For 16 crystals of space group P3m1 we ran PBE calculations in ABINIT. The table shows the resulting density, mean nearest-neighbour distance and effective electron mass.

```
crystal    density (g/cm³)  mean nearest-neighbour distance (Å)  electron mass (mₑ)
B2PN                  3.13                                 1.70                0.42
Ti2Si3C5              3.45                                 1.93                0.83
MgZnO2                4.13                                 1.99                0.26
ScInN2                5.10                                 2.13                0.20
BeCdSeS               4.51                                 2.31                0.16
YScInN3               6.14                                 2.33                0.47
Al5GaP6               2.59                                 2.38                0.34
MgZn2SeS2             3.70                                 2.41                0.16
AlGaInP3              3.72                                 2.41                0.11
GaInP2                4.33                                 2.44                0.07
MgZn2TeS2             3.96                                 2.45                0.15
Al5GaAs6              3.85                                 2.48                0.09
Al3SbAs2              3.81                                 2.51                0.09
CdPbS2                5.19                                 2.64                0.42
Al5GaSb6              4.30                                 2.69                0.06
MgZnTe2               4.48                                 2.73                0.12
```

On the whole, a larger mean nearest-neighbour distance goes with a smaller effective electron mass in this table. Expect some exceptions. The tendency does not hold for CdPbS2 and AlGaInP3. The mean nearest-neighbour distance of CdPbS2 is 2.64 Å and that of AlGaInP3 is 2.41 Å, but the effective electron mass of CdPbS2 (0.42 mₑ) is larger than that of AlGaInP3 (0.11 mₑ). BeCdSeS and YScInN3 almost match in mean nearest-neighbour distance, at 2.31 Å and 2.33 Å, but differ clearly in effective electron mass, at 0.16 mₑ and 0.47 mₑ. Replacing one element by the next heavier member of its group lowers the effective electron mass at each step: Al5GaP6 0.34 mₑ, Al5GaAs6 0.09 mₑ, Al5GaSb6 0.06 mₑ.